Computed Young's modulus and volume per atom of crystals of space group Fd-3m

For 14 crystals of space group Fd-3m, the following table gives the Young's modulus and volume per atom. These values come from calculations with MACE-MPA-0, carried out in MACE 0.3.16.

| crystal | Young's modulus (GPa) | volume per atom (Å³) |
|---|---|---|
| SnS2 | 65.38 | 23.846 |
| Co3Se4 | 99.43 | 17.463 |
| FeCoSi4 | 115.88 | 13.005 |
| NaTe2O6 | 124.56 | 16.039 |
| KTe2O6 | 124.95 | 16.082 |
| Zr3N4 | 164.36 | 13.798 |
| Hf3N4 | 201.75 | 13.124 |
| Ta2Ge2O7 | 202.42 | 13.207 |
| Sn3N4 | 203.28 | 13.269 |
| CdNiO2 | 209.03 | 11.442 |
| CoRh | 304.82 | 13.008 |
| TiNbN2 | 335.12 | 10.188 |
| NiIr | 351.87 | 13.010 |
| HfNbC2 | 478.88 | 11.910 |

SnS2 stands out with a volume per atom of 23.846 Å³, the largest in the table, while the volume per atom of TiNbN2, at 10.188 Å³, is the smallest. If we order the crystals by Young's modulus, we see that those with a higher Young's modulus mostly have a smaller volume per atom, though not in every case. Compare Sn3N4 with FeCoSi4: Sn3N4 has the higher Young's modulus, 203.28 GPa against 115.88 GPa, while its volume per atom of 13.269 Å³ is larger than the 13.005 Å³ of FeCoSi4. Likewise, NiIr has a higher Young's modulus than CdNiO2, at 351.87 GPa compared with 209.03 GPa, and yet the volume per atom of NiIr (13.010 Å³) is larger than that of CdNiO2 (11.442 Å³).